Crystals of space group C2/m: calculated maximum zone-centre phonon frequency without LO shift, Young's modulus and mean nearest-neighbour distance

Here we have 17 crystals of space group C2/m, and for each of them the maximum zone-centre phonon frequency without LO shift, Young's modulus and mean nearest-neighbour distance as calculated with PET-OMat-S+D3(BJ). The calculations were run in UPET 0.3.1.

\begin{tabular}{lrrr}
\hline
crystal & max. phonon at Γ, no LO shift (cm⁻¹) & Young's modulus (GPa) & mean nearest-neighbour distance (Å) \\
\hline
Bi4Sb2Te9 & 151.56 & 42.8 & 3.06 \\
Sb4Te5Se & 173.36 & 41.2 & 3.01 \\
Sb6Te8S & 170.19 & 37.9 & 2.99 \\
Ag2BiSbS4 & 256.99 & 62.0 & 2.74 \\
CaCdCl4 & 253.18 & 23.7 & 2.68 \\
CdHgCl4 & 220.23 & 20.6 & 2.67 \\
Ag2BiAsS4 & 273.41 & 64.8 & 2.66 \\
GeSn2Se6 & 252.30 & 38.0 & 2.65 \\
InSbS & 268.68 & 30.5 & 2.64 \\
Ag2BiPS4 & 283.11 & 61.2 & 2.60 \\
GaAgBr4 & 228.86 & 23.9 & 2.59 \\
HfSn2S6 & 331.54 & 58.5 & 2.56 \\
ZrHfN2Cl2 & 721.52 & 67.0 & 2.32 \\
ScInN2 & 591.45 & 281.5 & 2.25 \\
YSc4N5 & 617.61 & 354.2 & 2.22 \\
Sc4InN5 & 597.91 & 331.8 & 2.22 \\
Na2GaCoO4 & 564.02 & 208.2 & 2.05 \\
\hline
\end{tabular}

As a rule, though not a strict one, the crystals with a higher maximum zone-centre phonon frequency without LO shift are also those with a higher Young's modulus. CaCdCl4 does not fit this tendency: its maximum zone-centre phonon frequency without LO shift is higher than that of Bi4Sb2Te9 (253.18 cm⁻¹ against 151.56 cm⁻¹), yet its Young's modulus is lower (23.7 GPa against 42.8 GPa). The Young's modulus spans from 20.6 GPa for CdHgCl4 up to 354.2 GPa for YSc4N5. The series Ag2BiPS4 61.2 GPa, Ag2BiAsS4 64.8 GPa, Ag2BiSbS4 62.0 GPa replaces one element by the next one down its group, but the Young's modulus shows no steady trend. Grouping by whether they contain scandium, we find a mean Young's modulus of 322.5 GPa for the 3 that do and 55.7 GPa for those that do not.

It should be said that such calculations cannot tell us whether each of these crystals can actually be made. Some are known only on paper.